Crystals of space group P4/mmm: calculated volume per atom and linear thermal expansion coefficient at 300 K

The table lists the volume per atom and linear thermal expansion coefficient at 300 K of 10 crystals of space group P4/mmm, calculated at the PBEsol level with VASP.

\begin{tabular}{lrr}
\hline
crystal & volume per atom (Å³) & linear thermal expansion at 300 K (×10⁻⁶/K) \\
\hline
SrCa & 46.3 & 21 \\
K4SeS & 34.9 & 27 \\
SrCaTe2 & 33.8 & 16 \\
CaPbSe2 & 27.1 & 16 \\
LaPbS2 & 25.3 & 15 \\
LaScAs2 & 24.6 & 13 \\
ScAl2In & 18.5 & 15 \\
Mg2AuRh & 15.7 & 14 \\
SrCuO2 & 13.0 & 13 \\
RuOsSi2 & 12.5 & 7 \\
\hline
\end{tabular}

Among the crystals considered, K4SeS has the largest linear thermal expansion coefficient at 300 K (27 ×10⁻⁶/K), while RuOsSi2 has the smallest (7 ×10⁻⁶/K). With some exceptions, the crystals with a larger volume per atom also show a larger linear thermal expansion coefficient at 300 K. This tendency is not without exceptions. Although LaScAs2 has the larger volume per atom (24.6 Å³ against 15.7 Å³ for Mg2AuRh), its linear thermal expansion coefficient at 300 K of 13 ×10⁻⁶/K is smaller than that of Mg2AuRh, 14 ×10⁻⁶/K.